Crystals of space group Pm-3m: calculated density and volume per atom

For 10 crystals of space group Pm-3m, the following table gives the density and volume per atom. These values come from calculations with PET-OMAD-S, carried out in UPET. The mean atomic mass given in the table is not a result of the calculations but follows directly from the chemical formula.

| crystal | density (g/cm³) | volume per atom (Å³) | mean atomic mass (u) |
|---|---|---|---|
| K4H3F | 1.8 | 20.87 | 22.3 |
| Al4As3N | 4.5 | 15.92 | 43.3 |
| K3AgCl4 | 2.8 | 27.21 | 45.9 |
| Cr3GaN | 7.4 | 10.77 | 47.9 |
| HfV3N4 | 8.6 | 9.31 | 48.4 |
| Sr3CdO4 | 5.8 | 15.83 | 54.9 |
| ZnCd3O4 | 7.9 | 12.28 | 58.3 |
| NaAg3Cl4 | 4.9 | 20.48 | 61.1 |
| Rb4BrCl3 | 3.0 | 36.40 | 66.0 |
| Ca3BiAs | 4.1 | 32.53 | 80.8 |

A general trend links the two properties, in that a higher density usually comes with a smaller volume per atom. Compare Rb4BrCl3 with K4H3F: Rb4BrCl3 has the higher density, 3.0 g/cm³ against 1.8 g/cm³, while its volume per atom of 36.40 Å³ is larger than the 20.87 Å³ of K4H3F. The larger volume per atom of Rb4BrCl3 would on its own lower its density, yet Rb4BrCl3 is still denser than K4H3F. This follows entirely from the mass of its atoms: their average is 66.0 u, while that of K4H3F is 22.3 u. As density equals the mean atomic mass divided by the volume per atom, the greater mass outweighs the greater volume. Grouping the table in two, the 3 crystals that contain nitrogen reach a mean volume per atom of 12.00 Å³, and the other crystals one of 23.66 Å³. The volume per atom ranges from 9.31 Å³ for HfV3N4 up to 36.40 Å³ for Rb4BrCl3, so these two crystals mark the smallest and the largest volume per atom in the table.